Crystals of space group P3m1: minimum optical phonon frequency, maximum zone-centre phonon frequency without LO shift, formation energy and volume per atom

Calculations with PBEsol, run in the unnamed plane-wave code, provide the minimum optical phonon frequency, maximum zone-centre phonon frequency without LO shift, formation energy and volume per atom of the 8 crystals of space group P3m1 listed below.

| crystal | min. optical phonon at Γ (cm⁻¹) | max. phonon at Γ, no LO shift (cm⁻¹) | formation energy (eV/atom) | volume per atom (Å³) |
|---|---|---|---|---|
| KLaZnH6 | 116.8 | 1305.29 | -0.300 | 10.794 |
| Ta2GeSn | 108.7 | 242.68 | 0.457 | 21.958 |
| Ga2InBN4 | 70.1 | 1097.56 | -0.234 | 10.954 |
| NbSi3C4 | 69.0 | 831.40 | -0.023 | 11.273 |
| LaZnAuSb2 | 55.9 | 180.00 | -0.567 | 26.831 |
| WMoGe | 53.5 | 240.54 | 0.272 | 15.404 |
| Mg2TeS | 28.1 | 362.31 | -1.075 | 27.526 |
| Cd4As2S | -26.1 | 319.74 | -0.090 | 28.489 |

Of all the entries, KLaZnH6 shows the highest minimum optical phonon frequency (116.8 cm⁻¹) and Cd4As2S the lowest (-26.1 cm⁻¹). As a rule, those crystals whose volume per atom is larger have a minimum optical phonon frequency that is lower. Not every crystal fits. Ta2GeSn has a larger volume per atom than NbSi3C4 (21.958 Å³ against 11.273 Å³), but a higher minimum optical phonon frequency (108.7 cm⁻¹ against 69.0 cm⁻¹).

The negative entries among the phonon frequencies represent imaginary modes, and a structure that has them is not stable in the form for which they were computed.